The table lists the lattice thermal conductivity at 300 K, elastic constant C11 and bulk modulus of 9 crystals that contain sodium. All values were calculated with PET-OMat-S in UPET 0.3.1.

```
crystal        structure  lattice thermal conductivity at 300 K (W/(m K))  C11 (GPa)  bulk modulus (GPa)
NaLi2LaP2          P-3m1                                              2.1     116.43                  50
NaLi2LaSb2         P-3m1                                              2.8      83.25                  38
NaLi2LaBi2         P-3m1                                              2.2      72.64                  33
NaMgAs            P4/nmm                                              1.9      71.80                  32
NaLi2P           Heusler                                              2.2      69.59                  39
Na2S        antifluorite                                              4.5      50.56                  30
NaCl           rock salt                                              3.7      46.78                  24
Na6SeS2           I4/mmm                                              2.7      43.04                  24
KNaTe             P4/nmm                                              1.1      31.19                  16
```

Knowing the lattice thermal conductivity at 300 K of a crystal in this table says little about its bulk modulus. Na2S has the highest lattice thermal conductivity at 300 K in the table, at 4.5 W/(m K). KNaTe has the lowest, at 1.1 W/(m K). Calculations of this kind do not show whether all of these crystals can be made. Some exist only on paper.